This table gives the mean nearest-neighbour distance and elastic constant C12 of 18 crystals of space group I-4m2 that contain silicon. The figures were calculated, using PBE within VASP 6.6.1.

```
crystal,mean nearest-neighbour distance (Å),C12 (GPa)
Si2Ge3Sn,2.48,17
Si2Sn,2.51,22
TiSi4C5,1.91,32
TiSi2C3,1.93,45
LaNbSi2O8,1.76,47
TaSi2BiO8,1.75,51
YNbSi2O8,1.73,52
LuNbSi2O8,1.72,54
ScNbSi2O8,1.71,68
Ti3Pt3SiGe2,2.57,87
HfTiSiGeO8,1.76,94
SiGeO4,1.81,103
ZrNiPtSi2,2.46,118
ZrFePdSi2,2.46,126
ZrNiRuSi2,2.46,134
ZrPtRuSi2,2.49,141
Hf2SiSnO8,1.85,148
ZrNiMoSi2,2.49,168
```

Across the table, the elastic constant C12 does not follow the mean nearest-neighbour distance in any clear way. With mean nearest-neighbour distances of 2.48 Å and 2.49 Å, Si2Ge3Sn and ZrPtRuSi2 are close in this respect, yet the elastic constant C12 is 17 GPa for the one and 141 GPa for the other.